### Volume per atom, formation energy and band gap for a set of crystals of space group P-4m2 that contain chlorine

In this exercise we work with 9 crystals of space group P-4m2 that contain chlorine, whose volume per atom, formation energy and band gap were computed at the PBEsol level in the unnamed code.

```
crystal       volume per atom (Å³)  formation energy (eV/atom)  band gap (eV)
Cs3TlSn2Cl12                  29.8                      -1.471            2.5
Y2I2NCl                       25.2                      -1.177            0.5
Bi2SCl2O                      21.4                      -0.807            1.1
Bi2I2NCl                      28.1                       0.267            0.0
Cs2Pb2Br3Cl3                  38.1                      -1.472            1.6
Bi2TeCl2O                     24.5                      -0.427            0.3
Bi2SeCl2O                     22.5                      -0.669            0.8
La2I2NCl                      28.2                      -1.419            1.1
CsTl3Sn2Cl12                  27.7                      -1.198            2.3
```

The volume per atom ranges from 21.4 Å³ for Bi2SCl2O up to 38.1 Å³ for Cs2Pb2Br3Cl3. Formation energy and volume per atom tend to move in opposite directions here, a higher formation energy mostly coming with a smaller volume per atom.

Compare Bi2I2NCl with Bi2SCl2O. With 0.267 eV/atom against -0.807 eV/atom, Bi2I2NCl has the higher formation energy, and still its volume per atom is larger: 28.1 Å³ against 21.4 Å³. Similar formation energy does not guarantee similar volume per atom, as Cs3TlSn2Cl12 (-1.471 eV/atom, 29.8 Å³) and Cs2Pb2Br3Cl3 (-1.472 eV/atom, 38.1 Å³) show.